## Crystals of four elements: Debye temperature and Drude plasma energy

The Debye temperature and Drude plasma energy shown for these 19 crystals of four elements come from PBEsol calculations run in the unnamed code.

```
crystal,structure,elastic Debye temperature (K),Drude plasma energy (eV)
HfNbVN3,I4mm,515.6,6.62
Ti2MoCN2,I4mm,766.9,6.40
AgPdSnSb,P3m1,208.2,6.30
HfTi2CN2,I4/mmm,728.8,6.23
AgIrRuMo,P3m1,353.6,6.12
HfTi2CN2,P3m1,719.5,5.96
TaAlCoIr,P4mm,401.2,5.45
Ti2VCN2,P3m1,956.1,5.23
TaVCN,P-6m2,494.5,5.21
ZrTiIrMo,F-43m,369.5,5.15
CuAgIrRu,P4mm,381.0,5.04
In2Ni2SnSb,P-4m2,259.6,4.84
TiTa2CN2,P-6m2,593.5,4.49
TiNbRhMo,F-43m,433.8,4.12
Al3CoNiRu,P4mm,581.5,4.06
TiNbCN,Pmm2,653.9,4.00
ZrNbCN,P3m1,673.0,3.64
Ta2WCN2,Pm,527.7,3.31
TiAlCN,R3m,951.1,1.66
```

Sorting the table by Drude plasma energy leaves the Debye temperature without a clear pattern. The Debye temperature ranges from 208.2 K for AgPdSnSb to 956.1 K for Ti2VCN2.